## Elastic constant C11, elastic constant C44, static permittivity and elastic constant C13 of crystals of three elements

Each row of the table is one of 14 crystals of three elements. The columns give the elastic constant C11, elastic constant C44, static permittivity and elastic constant C13 from PBE calculations. VASP was used for all of them.

```
crystal   structure  C11 (GPa)  C44 (GPa)  static relative permittivity  C13 (GPa)
Cs2IF          R-3m         15        7.8                         11.20          9
Cs2BrCl        R-3m         18        8.2                          6.22          9
CsKBr2         R-3m         19        8.7                          6.05          9
AgIO3          P6_3         27        0.3                          8.84         12
K2BrCl       P4/mmm         43        3.1                          6.15          4
Mg3Te2Se       P3m1         58       11.5                          7.93         24
Mg2SeS         P3m1         76       16.4                          7.12         35
Sc2AlN3       I-4m2        261       70.8                         12.07        132
ScAlN2          R3m        267       34.0                         11.38         91
HfGeO4        I-4m2        302       46.3                         13.48        129
YAlO3           R32        303       69.0                         18.93        112
ScAlO3          R-3        351      101.0                         16.48        113
Si4SnC5        P3m1        409      125.8                         11.15         55
B2PN            R3m        425      179.7                          9.66         71
```

The static permittivity is highest for YAlO3 (18.93). It is lowest for CsKBr2 (6.05). Crystals with a higher static permittivity mostly have a higher elastic constant C13 as well. This is a tendency, not a strict rule.

One exception is Cs2IF against Mg2SeS. Cs2IF has the higher static permittivity (11.20 against 7.12). Yet its elastic constant C13 is lower: 9 GPa against 35 GPa. Likewise, compare YAlO3 with Sc2AlN3. The static permittivity of YAlO3 is 18.93, and that of Sc2AlN3 is 12.07. The higher static permittivity belongs to YAlO3. The elastic constant C13 of YAlO3 is nevertheless lower, with 112 GPa against 132 GPa. Split the table into two groups. The 4 crystals that contain aluminium average 14.71 in static permittivity. The rest average 8.78.